Computed values of mean nearest-neighbour distance and minimum optical phonon frequency across crystals of four elements

This section reports calculated mean nearest-neighbour distance and minimum optical phonon frequency for 11 crystals of four elements. All values were obtained with MACE-MPA-0 as implemented in MACE.

| crystal | structure | mean nearest-neighbour distance (Å) | min. optical phonon at Γ (cm⁻¹) |
|---|---|---|---|
| In3CuAu2Sn6 | Cm | 2.8462 | 15 |
| Zr2HfSnSe8 | I-4 | 2.6525 | 32 |
| Zr4HfAlN6 | Pm | 2.1981 | 99 |
| TaInGe2O6 | P4/mmm | 2.1379 | −292 |
| Na2HgGeO4 | Pmm2 | 2.1297 | −320 |
| ZnSn2PbO6 | R3 | 2.1258 | 67 |
| TaMn2AlO6 | Fm-3m | 2.0575 | −282 |
| Li2NbSbO6 | R-3 | 2.0046 | 140 |
| LaScNiO4 | I4mm | 1.9966 | −177 |
| LuYAl2O6 | Fm-3m | 1.9947 | −301 |
| TaNb2SbO10 | Pm | 1.9181 | 38 |

Sorting the crystals by mean nearest-neighbour distance does not bring out any consistent trend in the minimum optical phonon frequency. At the two ends of the range in mean nearest-neighbour distance are TaNb2SbO10, with 1.9181 Å, and In3CuAu2Sn6, with 2.8462 Å. In the phonon table, a negative frequency denotes an imaginary frequency, which indicates that the structure is not stable in this form.